# Volume per atom and Young's modulus for a set of crystals that contain hafnium

Below are calculated values of the volume per atom and Young's modulus for 12 crystals that contain hafnium. The method is PET-OMAD-S, and the program is UPET.

| crystal | volume per atom (Å³) | Young's modulus (GPa) |
|---|---|---|
| ZrHf2AlN (Cmc2_1) | 16.6 | 201.41 |
| ZrHfGe2O8 (I-4) | 10.3 | 242.57 |
| HfTiN2 (Pmmn) | 10.4 | 381.90 |
| HfMoO4F2 (Pmmm) | 15.5 | 186.90 |
| ZrHf5N6 (C2/m) | 11.4 | 383.87 |
| ZrHf5 (P-6m2) | 21.6 | 118.10 |
| HfTaNb4N6 (Amm2) | 10.6 | 408.80 |
| Hf6C5 (C2/m) | 13.4 | 343.78 |
| HfTiCN (Cm) | 10.8 | 415.09 |
| HfNbAlN3 (P-3m1) | 10.2 | 371.92 |
| HfPdWSi (Pmmm) | 15.6 | 212.84 |
| HfAg (P4/nmm) | 18.8 | 142.22 |

Most crystals with a larger volume per atom have a lower Young's modulus. The rule is not strict. ZrHf5N6 and ZrHfGe2O8 go against this tendency. The volume per atom of ZrHf5N6 is larger, 11.4 Å³ against 10.3 Å³. Yet its Young's modulus is higher, 383.87 GPa against 242.57 GPa. ZrHfGe2O8 and HfNbAlN3 are close in volume per atom (10.3 Å³, 10.2 Å³). They differ clearly in Young's modulus (242.57 GPa, 371.92 GPa). The Young's modulus of HfTiCN is 415.09 GPa, the highest in the table. The Young's modulus of ZrHf5 is 118.10 GPa, the lowest. Among the crystals, 6 contain nitrogen. Their mean Young's modulus is 360.50 GPa, against 207.73 GPa for the rest.